# Defect formation energy and maximum shift of a host atom, computed for point defects in crystals that contain silicon

For 9 point defects in crystals that contain silicon, this entry gives defect formation energy and maximum shift of a host atom as obtained from PBE calculations in VASP.

| crystal | crystal structure | defect | defect formation energy (eV) | max. shift of a host atom (Å) |
|---|---|---|---|---|
| Si4GeSn2C5 | Pm | Sn vacancy (site 2 of 2), cell of 23 atoms | 3.4 | 0.83 |
| Si | Ia-3 | Si interstitial, cell of 33 atoms | 2.7 | 0.76 |
| CrSiTe3 | – | Cr-on-Si antisite, sheet, cell of 30 atoms | 1.2 | 0.49 |
| Nb5Si3 | P6_3/mcm | Si vacancy, cell of 31 atoms | 2.2 | 0.27 |
| SiGeSn2O8 | Cmmm | O vacancy (next to 1 Si and 2 Sn), cell of 23 atoms | 3.4 | 0.22 |
| Si4GeSn | Imm2 | Sn-on-Ge antisite, cell of 30 atoms | 0.3 | 0.16 |
| Si4GeC3 | Amm2 | Ge-on-Si antisite (next to 2 C), cell of 32 atoms | 1.0 | 0.10 |
| W3Si5Ge | Fmm2 | Ge-on-W antisite (next to 3 Ge and 7 Si), cell of 27 atoms | 4.4 | 0.08 |
| ZrPtSi | Pnma | Pt-on-Zr antisite, cell of 24 atoms | 2.6 | 0.08 |

In this set, the maximum shift of a host atom does not follow the defect formation energy in any recognizable way.

For these energies, the defects are taken as neutral and atoms are exchanged with the pure elements.